Films with (110) faces: minimum direct gap, ionisation energy and electron affinity from calculations

What you see in the table are the minimum direct gap, ionisation energy and electron affinity of 9 films with (110) faces, calculated with WC using SIESTA 5.4.2. The crystal structures were relaxed beforehand with PBEsol, and these calculations start from those structures.

```
crystal        crystal structure             film  minimum direct gap (eV)  ionisation energy (eV)  electron affinity (eV)
HgSe(110)            zinc blende           13.1 Å                      0.4                    5.30                    4.89
AlAs(110)            zinc blende           18.1 Å                      1.5                    5.26                    4.38
GaN(110)             zinc blende            4.9 Å                      1.9                    5.53                    4.19
GaCuTe2(110)               I-42d            8.5 Å                      1.2                    4.66                    3.75
LaTaN2O(110)                Fmmm           11.2 Å                      1.2                    4.63                    3.48
ScPdSb(110)         half-Heusler            4.4 Å                      0.7                    3.88                    3.28
Sc2Si2O7(110)               C2/m            5.1 Å                      3.7                    6.88                    3.21
SiC(110)             zinc blende  6.2 Å, H-capped                      2.4                    5.18                    2.77
ZrHfO4(110)               I4_1/a            7.1 Å                      3.6                    5.77                    2.28
```

The minimum direct gap is largest for Sc2Si2O7(110) (3.7 eV) and smallest for HgSe(110) (0.4 eV). Roughly speaking, the crystals that have the larger minimum direct gap are also the ones with the higher ionisation energy, though there are exceptions. GaCuTe2(110) and HgSe(110) go against the trend. GaCuTe2(110) has the larger minimum direct gap of the two (1.2 eV versus 0.4 eV), but its ionisation energy of 4.66 eV is lower than the 5.30 eV we get for HgSe(110). The 3 crystals that contain oxygen have a mean minimum direct gap of 2.8 eV. For the rest, the mean is 1.3 eV.